### Table of mean nearest-neighbour distance and formation energy for crystals that contain tantalum

The table lists the mean nearest-neighbour distance and formation energy of 17 crystals that contain tantalum, as calculated with SevenNet-0 in SevenNet.

```
crystal      structure  mean nearest-neighbour distance (Å)  formation energy (eV/atom)
TaW3             Fm-3m                               2.7834                      -0.210
TaMo7           P4/mmm                               2.7508                      -0.087
Ta6AuSb           Pm-3                               2.7188                      -0.096
Ta2Si           I4/mcm                               2.6164                      -0.585
TiTaCo9Mo         P4mm                               2.5309                      -0.184
TaP2              C2/m                               2.4771                      -0.675
HfTaCN             R3m                               2.2351                      -1.163
BaSrDyTaO6       F-43m                               2.2268                      -3.190
Ta2Nb4C3            Cm                               2.1940                      -0.567
Ta2C         CdI2 type                               2.1940                      -0.629
Ta2NbN3          P-62m                               2.1246                      -0.968
Y3TaO7            Cmcm                               2.1089                      -3.432
SrLi2TaNbO7       I4mm                               2.0488                      -2.741
CaLi2Ta2O7      I4/mmm                               2.0440                      -2.816
TaNb3O8           Pmmm                               2.0266                      -2.504
LuTaO4            C2/c                               1.9691                      -3.321
TaBiO4        I4_1/amd                               1.9518                      -2.164
```

As a general tendency, the mean nearest-neighbour distance is larger where the formation energy is higher. The tendency does not hold for every pair. For TaBiO4, the formation energy is higher than for Y3TaO7 (-2.164 eV/atom and -3.432 eV/atom), but the mean nearest-neighbour distance is smaller (1.9518 Å and 2.1089 Å). Among the crystals listed, 7 contain oxygen. Their mean formation energy is -2.881 eV/atom, compared with -0.516 eV/atom for the rest.